The following table gives transverse speed of sound, volume per atom and band gap for 11 crystals of space group P-3m1. The values were obtained from PBE calculations performed with the unnamed plane-wave code.

```
crystal     transverse speed of sound (km/s)  volume per atom (Å³)  band gap (eV)
AuPtSn2                                  1.5                 22.22            0.0
CdPb2Te2Se                               1.5                 31.27            0.2
AgPtSn2                                  1.5                 22.46            0.0
CuPtSn2                                  1.8                 20.18            0.0
Pb3Te2S                                  1.8                 32.43            0.7
CsScMo2O8                                2.1                 20.96            3.6
Fe3Co2Ni                                 2.2                 11.54            0.0
Ru2W                                     2.4                 14.90            0.0
Mn2Pd                                    2.6                 14.75            0.0
TaNbN2                                   4.1                 10.91            0.0
Ba2SrTi3O9                               4.3                 12.73            1.8
```

For the 3 crystals that contain tin, the transverse speed of sound averages 1.6 km/s. The remaining crystals average 2.6 km/s. Volume per atom and transverse speed of sound broadly run against each other in this set, with a larger volume per atom usually matched by a lower transverse speed of sound. The tendency does not hold for Pb3Te2S compared with AuPtSn2. Although the volume per atom of Pb3Te2S is larger, 32.43 Å³ as opposed to 22.22 Å³, its transverse speed of sound of 1.8 km/s is higher than the 1.5 km/s of AuPtSn2.

Not all of the crystals considered here are necessarily obtainable, as calculations of this kind cannot show this. Some exist only as computed structures.